This table contains 10 germanium-doped crystals. For each, the substitution energy and gap between filled and empty levels were calculated with r2SCAN in VASP.

```
crystal    crystal structure                      defect  substitution energy (eV)  gap between filled and empty levels (eV)
InAlSb2                  R3m  Ge-doped, cell of 28 atoms                       1.4                                      0.00
ScAlN2                    Cm  Ge-doped, cell of 36 atoms                       3.9                                      0.00
AlGa2InP4              P-42m  Ge-doped, cell of 32 atoms                       1.9                                      0.00
In6SbAs5                P3m1  Ge-doped, cell of 36 atoms                       1.3                                      0.00
CaLaAlO4                I4mm  Ge-doped, cell of 35 atoms                       6.1                                      0.00
AlAgTe2                I-42d  Ge-doped, cell of 40 atoms                       1.9                                      0.04
Sc2InN3                 Immm  Ge-doped, cell of 30 atoms                       6.2                                      0.07
ZnAlGaSe4                I-4  Ge-doped, cell of 35 atoms                       2.0                                      0.39
MgAl2O4               spinel  Ge-doped, cell of 56 atoms                       6.6                                      0.45
PbTiO3                  P4mm  Ge-doped, cell of 40 atoms                       0.8                                      1.92
```

No consistent trend connects the gap between filled and empty levels with the substitution energy here.